For 10 lithium interstitials, the defect formation energy and maximum gap near the Fermi level were calculated with r2SCAN+D3(BJ)-ATM using the unnamed code, and the results are gathered in the following table.

\begin{tabular}{lrrrr}
\hline
crystal & crystal structure & defect & defect formation energy (eV) & max. gap near the Fermi level (eV) \\
\hline
MgVO2 & C2/m & Li interstitial, cell of 33 atoms & 5.237 & 0.84 \\
MoS2 & P6\_3/mmc & Li interstitial, cell of 25 atoms & -0.757 & 0.97 \\
AgCl & rock salt & Li interstitial, cell of 33 atoms & -0.573 & 1.22 \\
Ga3AsP2 & Cm & Li interstitial, cell of 37 atoms & 0.624 & 1.71 \\
AlIn3P4 & P-43m & Li interstitial, cell of 33 atoms & 0.505 & 1.77 \\
GaCuSiSe4 & I-4 & Li interstitial, cell of 36 atoms & -0.126 & 1.88 \\
Na3ClO & Pm-3m & Li interstitial, cell of 41 atoms & 2.145 & 2.61 \\
ZnS & wurtzite & Li interstitial, cell of 37 atoms & 1.402 & 2.80 \\
ScInSiGeO7 & P1 & Li interstitial, cell of 34 atoms & 0.070 & 3.68 \\
ThHf2O6 & P-31m & Li interstitial, cell of 28 atoms & 0.834 & 5.09 \\
\hline
\end{tabular}

The defect formation energy offers little guidance as to the maximum gap near the Fermi level here, since the two show no clear connection across the table.